Table of electron affinity, ionisation energy and band gap for films with (110) faces

For each of 6 films with (110) faces, the electron affinity, ionisation energy and band gap were calculated with HSEsol using VASP 6.6.1 and are given in the table below. The geometries used here come from an earlier relaxation with PBE.

| crystal | crystal structure | film | electron affinity (eV) | ionisation energy (eV) | band gap (eV) |
|---|---|---|---|---|---|
| CsI(110) | – | 11 Å, Cs at the surface | 1.5 | 5.9 | 4.38 |
| Zr2Sn3O10(110) | – | 7 Å, Zr at the surface | 3.8 | 7.1 | 3.31 |
| SiO2(110) | C222_1 | 13.1 Å | 4.5 | 7.7 | 3.17 |
| ZnTe(110) | zinc blende | 13.1 Å | 3.4 | 5.8 | 2.35 |
| CdSe(110) | zinc blende | 8.8 Å | 4.2 | 6.4 | 2.16 |
| Li3Sb(110) | Fm-3m | 13.9 Å | 2.7 | 4.3 | 1.63 |

Most crystals with a higher ionisation energy also show a larger electron affinity. CsI(110) departs from the tendency relative to ZnTe(110): a higher ionisation energy (5.9 eV against 5.8 eV) with a smaller electron affinity (1.5 eV against 3.4 eV). The extremes of ionisation energy are 7.7 eV for SiO2(110) and 4.3 eV for Li3Sb(110).